Table of density, effective hole mass and maximum zone-centre phonon frequency without LO shift for crystals of three elements

Calculated quantities: density, effective hole mass and maximum zone-centre phonon frequency without LO shift. Set: 8 crystals of three elements. Method: PBEsol. Program: the unnamed code. The mean atomic mass is not a calculated result. It follows directly from the chemical formula.

\begin{tabular}{lrrrrr}
\hline
crystal & structure & density (g/cm³) & hole mass (mₑ) & max. phonon at Γ, no LO shift (cm⁻¹) & mean atomic mass (u) \\
\hline
HfRhBi & half-Heusler & 12.77 & 0.21 & 188.02 & 163.5 \\
CeTeO & half-Heusler & 6.47 & 1.21 & 186.07 & 94.6 \\
BaSnS2 & P2\_1/c & 4.74 & 0.40 & 275.99 & 80.0 \\
GaIn2P3 & P3m1 & 4.60 & 0.14 & 356.89 & 65.4 \\
MgZn4O5 & I-4 & 5.15 & 0.57 & 538.93 & 36.6 \\
CaCr2O4 & I4\_1/amd & 4.55 & 2.45 & 665.17 & 29.7 \\
Al5InN6 & P31m & 4.13 & 0.67 & 751.17 & 27.8 \\
Mg2V2O7 & C2/m & 3.29 & 2.04 & 911.13 & 23.9 \\
\hline
\end{tabular}

On the whole, density follows mean atomic mass. Entries with a higher mean atomic mass mostly show a higher density. The tendency does not hold for BaSnS2 compared with MgZn4O5. Although the mean atomic mass of BaSnS2 is higher (80.0 u against 36.6 u), its density, 4.74 g/cm³, is lower than the 5.15 g/cm³ of MgZn4O5.

Although the atoms of BaSnS2 are heavier on average than those of MgZn4O5, BaSnS2 has the lower density. Its atoms take up more room, 28.1 Å³ compared with 11.8 Å³, and this outweighs the higher mass. The highest density in the table belongs to HfRhBi (12.77 g/cm³), the lowest to Mg2V2O7 (3.29 g/cm³).